## Crystals of space group P-3m1: elastic constant C13, elastic constant C44 and Young's modulus

This log entry collects the elastic constant C13, elastic constant C44 and Young's modulus of 10 crystals of space group P-3m1, calculated at the PET-OMat-S level in UPET.

| crystal | C13 (GPa) | C44 (GPa) | Young's modulus (GPa) |
|---|---|---|---|
| AgAuSn2 | 44.8 | 19 | 39 |
| Al5CoAg2 | 69.9 | 22 | 75 |
| CuAu2Pt3Sn6 | 74.6 | 30 | 61 |
| Mn2CdSnO6 | 109.7 | 50 | 121 |
| CoPd2Si6 | 109.7 | 39 | 106 |
| Al6Co2NiIr3 | 115.3 | 47 | 141 |
| Sc5RuN6 | 146.2 | 146 | 285 |
| TaMo3N4 | 194.8 | 220 | 514 |
| ZrHf2WN4 | 195.6 | 124 | 322 |
| TiTa5C6 | 204.1 | 210 | 451 |

Sorting by Young's modulus roughly sorts by elastic constant C13 as well, with a higher Young's modulus usually meaning a higher elastic constant C13. Not every pair follows the tendency. The Young's modulus of Al5CoAg2 is higher than that of CuAu2Pt3Sn6 (75 GPa versus 61 GPa), while its elastic constant C13 of 69.9 GPa is lower than the 74.6 GPa of CuAu2Pt3Sn6. Those that contain nitrogen, 3 in number, average an elastic constant C13 of 178.9 GPa. For the other crystals the mean is 104.0 GPa.

These calculations do not show whether all of these crystals can be made. Some exist only on paper.